## Calculated density of states near the Fermi level and work function of films with (11-20) faces

The density of states near the Fermi level and work function shown below were computed for 8 films with (11-20) faces using HSE06 in the unnamed code. The structures used here had previously been relaxed with r2SCAN.

| crystal | crystal structure | film | DOS within 0.2 eV of the Fermi level (states/eV per atom) | work function (eV) |
|---|---|---|---|---|
| ZnBe6Ni(11-20) | R-3m | 9.2 Å | 0.223 | 5.099 |
| PdTe(11-20) | NiAs type | 12.5 Å | 0.347 | 4.816 |
| Al6NiCuPt2(11-20) | P3m1 | 6.2 Å | 0.335 | 4.727 |
| VMoN2(11-20) | P-6m2 | 7.0 Å | 0.294 | 4.658 |
| HfCu2P2(11-20) | P-3m1 | 9.4 Å | 0.097 | 4.324 |
| TaGe2(11-20) | P6_222 | 6.6 Å | 0.367 | 4.173 |
| ZrTiC2(11-20) | R-3m | 8.0 Å | 0.252 | 3.751 |
| HfTiNbN3(11-20) | P3m1 | 6.2 Å | 0.261 | 3.147 |

At one end of the range stands ZnBe6Ni(11-20), with a work function of 5.099 eV, and at the other HfTiNbN3(11-20), with 3.147 eV. There is no evident connection here between the density of states near the Fermi level and the work function.